# Mean nearest-neighbour distance and surface energy of films that contain titanium

For 9 films that contain titanium, the mean nearest-neighbour distance and surface energy given below were calculated with MACE-MPA-0 using MACE.

| crystal | crystal structure | film | mean nearest-neighbour distance (Å) | surface energy (J/m²) |
|---|---|---|---|---|
| Ti2CN(11-20) | R-3m | 7.5 Å | 2.06 | 3.18 |
| TiMoC(100) | I-4m2 | 6.3 Å | 2.05 | 2.20 |
| TiTaSi4(010) | Amm2 | 7.1 Å | 2.47 | 2.12 |
| TiNiSi(001) | P4/nmm | 18.6 Å | 2.43 | 1.96 |
| TiTa(110) | CsCl type | 6.9 Å | 2.77 | 1.79 |
| TiCu(110) | P4/nmm | 8.8 Å | 2.56 | 1.67 |
| Ti2N2O(010) | Cmc2_1 | 12.1 Å | 1.85 | 1.21 |
| TiAu2(110) | I4/mmm | 4.8 Å | 2.76 | 1.00 |
| ZrTiO4(100) | I-4m2 | 5.8 Å | 1.92 | 0.62 |

Here mean nearest-neighbour distance gives no clear indication of surface energy. The highest surface energy, 3.18 J/m², belongs to Ti2CN(11-20), the lowest, 0.62 J/m², to ZrTiO4(100).